Computed values of density of states near the Fermi level and mean nearest-neighbour distance across films that contain carbon

The following table contains 12 films that contain carbon. For each, the density of states near the Fermi level and mean nearest-neighbour distance were computed with PBEsol in the unnamed plane-wave code.

| crystal | crystal structure | film | DOS within 0.2 eV of the Fermi level (states/eV per atom) | mean nearest-neighbour distance (Å) |
|---|---|---|---|---|
| Hf2TiC3(010) | Cmmm | 13.5 Å | 0.16 | 2.21 |
| ZrHf2C3(10-10) | P-3m1 | 8.5 Å | 0.63 | 2.18 |
| Zr3TiW2C6(11-20) | – | 9 Å, Ti at the surface | 0.38 | 2.14 |
| Zr3C2N(10-10) | P6_322 | 4.9 Å | 0.59 | 2.14 |
| Ta4Nb2C3(10-10) | – | 8 Å, Nb at the surface | 0.76 | 2.14 |
| HfTaNbC3(11-20) | P3m1 | 6.4 Å | 0.41 | 2.11 |
| Hf2CrCN2(11-20) | P3m1 | 4.8 Å | 0.47 | 2.03 |
| Mo6C5(110) | C2/m | 4.4 Å | 0.79 | 2.02 |
| TiCrC2(11-20) | R-3m | 7.3 Å | 0.57 | 1.96 |
| Ti3V10Cr2C10(11-20) | – | 7 Å, Cr at the surface | 0.73 | 1.96 |
| TiV2C2(11-20) | R-3m | 5.9 Å | 0.61 | 1.95 |
| HfTa2Si3C6(11-20) | – | 10 Å, Hf at the surface | 0.31 | 1.92 |

No crystal in the table exceeds the density of states near the Fermi level of Mo6C5(110), which is 0.79 states/eV per atom, and none falls below that of Hf2TiC3(010), which is 0.16 states/eV per atom. Sorting the crystals by density of states near the Fermi level does not bring out any consistent trend in the mean nearest-neighbour distance.